### Worked example: mean nearest-neighbour distance and band gap of crystals that contain tellurium

We start from a table of 10 crystals that contain tellurium. For each one it gives the mean nearest-neighbour distance and band gap, as calculated with r2SCAN+D3(BJ) in the unnamed plane-wave code.

| crystal | mean nearest-neighbour distance (Å) | band gap (eV) |
|---|---|---|
| Hf2Te3Se (Cm) | 2.7728 | 0.000 |
| Hg3Te2Se (P3m1) | 2.7441 | 0.000 |
| Cd4Hg2Te3Se3 (P3m1) | 2.7035 | 0.000 |
| HfTaTe2Se2 (Cm) | 2.6802 | 0.000 |
| Hf2TeSe2S (P3m1) | 2.6603 | 0.000 |
| Hg3TeS2 (I-4m2) | 2.6130 | 0.000 |
| ZrHf3TeSe3S4 (Cm) | 2.6041 | 0.000 |
| Pt6Te6SeS5 (P31m) | 2.5609 | 0.000 |
| TeSe5 (C2) | 2.4254 | 0.896 |
| Te3H8C16 (P2_12_12_1) | 1.2821 | 2.169 |

On the whole, the mean nearest-neighbour distance decreases as the band gap increases. The mean nearest-neighbour distance ranges from 1.2821 Å for Te3H8C16 up to 2.7728 Å for Hf2Te3Se.